## Survey of crystals of space group P4/nmm: mean nearest-neighbour distance, elastic constant C33 and formation energy

Calculations with r2SCAN in the unnamed code give the mean nearest-neighbour distance, elastic constant C33 and formation energy of the 11 crystals of space group P4/nmm listed below.

```
crystal  mean nearest-neighbour distance (Å)  C33 (GPa)  formation energy (eV/atom)
MoSiAs                                 2.559      285.6                      −0.255
MoSiGe                                 2.594      428.2                      −0.274
ThPb2                                  3.244      103.7                      −0.304
TaPd                                   2.695      294.1                      −0.376
LiMgBi                                 2.892       65.1                      −0.451
NaMgBi                                 3.057       48.3                      −0.530
RbMgBi                                 3.262       28.6                      −0.619
KMgBi                                  3.220       33.9                      −0.626
CsMgBi                                 3.306       22.9                      −0.632
ThInTe                                 3.166       91.1                      −0.966
ThBrN                                  2.676       14.0                      −2.303
```

MoSiGe has the highest elastic constant C33 in the table, 428.2 GPa, and ThBrN has the lowest, at 14.0 GPa. As a rule, though not without exceptions, a higher formation energy goes with a higher elastic constant C33 in this table. The tendency does not hold for RbMgBi and ThInTe. The formation energy of RbMgBi is higher (−0.619 eV/atom against −0.966 eV/atom), but its elastic constant C33 is lower (28.6 GPa against 91.1 GPa). Changing one element down its group gives the series LiMgBi 65.1 GPa, NaMgBi 48.3 GPa, KMgBi 33.9 GPa, RbMgBi 28.6 GPa, CsMgBi 22.9 GPa, in which the elastic constant C33 falls at each step. The 5 crystals that contain magnesium have a mean elastic constant C33 of 39.8 GPa, the others one of 202.8 GPa.